For 18 crystals that contain palladium, I calculated the formation energy, shear modulus and volume per atom with SevenNet-l3i5, using SevenNet. The values are collected below.

| crystal | structure | formation energy (eV/atom) | shear modulus (GPa) | volume per atom (Å³) |
|---|---|---|---|---|
| Fe2Ag3Pd3 | P4mm | 0.103 | 33.49 | 15.472 |
| CoNi2Pd | P2/m | 0.094 | 75.92 | 12.171 |
| Fe3Co10Pd | P3m1 | 0.085 | 101.06 | 10.791 |
| FeCo2Pd | P2/m | 0.056 | 72.05 | 12.558 |
| Co5Pd | P4/mmm | -0.012 | 67.32 | 11.865 |
| AuPd2Pt12 | C2/m | -0.015 | 57.16 | 15.813 |
| Ni9PdPt2 | P4/mmm | -0.054 | 69.73 | 12.155 |
| Ta6AuPd | Pm-3 | -0.067 | 37.30 | 17.898 |
| NiPd3Si8 | Cmmm | -0.266 | 7.20 | 15.523 |
| In2NiPd | P2_1/m | -0.295 | 21.55 | 17.710 |
| Ni7PdSiGe7 | Pm | -0.352 | 38.40 | 13.803 |
| Ni2PdPtGe4 | Pm | -0.404 | 35.46 | 15.139 |
| Pd2Pt2GeSn | Pmmm | -0.411 | 23.95 | 18.419 |
| PdPtGe2 | Pmc2_1 | -0.479 | 24.78 | 16.826 |
| Ni2PdPtIr4Si8 | Cm | -0.626 | 38.05 | 14.178 |
| Ni3Pd2RuSi3 | Amm2 | -0.629 | 54.60 | 12.612 |
| PdIrSi2 | P2_1/m | -0.630 | 38.39 | 14.905 |
| TiV3Co3PdSi4 | Pm | -0.644 | 62.15 | 12.870 |

The shear modulus and the volume per atom broadly move in opposite directions. Crystals with a higher shear modulus mostly have a smaller volume per atom. An exception is AuPd2Pt12: its shear modulus (57.16 GPa) is higher than that of Ni2PdPtIr4Si8 (38.05 GPa), yet its volume per atom (15.813 Å³) is larger than that of Ni2PdPtIr4Si8 (14.178 Å³). Likewise, Ta6AuPd has a higher shear modulus than NiPd3Si8 (37.30 GPa compared with 7.20 GPa), while the volume per atom of Ta6AuPd, 17.898 Å³, is larger than the 15.523 Å³ found for NiPd3Si8. The highest shear modulus in the table belongs to Fe3Co10Pd (101.06 GPa), and the lowest to NiPd3Si8 (7.20 GPa). A mean shear modulus of 75.70 GPa is found for the 5 crystals that contain cobalt, compared with 36.93 GPa for the remainder.